**Calculated reflectance at 589 nm and onset of strong absorption for crystals that contain titanium**

The table lists the reflectance at 589 nm and onset of strong absorption of 7 crystals that contain titanium. I calculated all values with r2SCAN (shifted to the DD-r2SCANH gap) in VASP.

| crystal | structure | reflectance at 589 nm (%) | onset of absorption above 10 per μm (eV) |
|---|---|---|---|
| ZrTiPb2O6 | P4/mmm | 18.89 | 4.2 |
| SrTiO3 | cubic perovskite | 15.02 | 4.3 |
| SrCaTi2O6 | P4/mmm | 14.81 | 4.4 |
| CaTiO3 | cubic perovskite | 14.70 | 4.5 |
| Ba2ZrTiO6 | P4/mmm | 13.59 | 4.8 |
| Sr2ZrTiO6 | P4/mmm | 12.25 | 5.0 |
| Ca2ZrTiO6 | P4/mmm | 12.04 | 5.2 |

At the top of the reflectance at 589 nm range is ZrTiPb2O6 with 18.89 %, and at the bottom is Ca2ZrTiO6 with 12.04 %. Here the ranking by onset of strong absorption and the ranking by reflectance at 589 nm are exact opposites.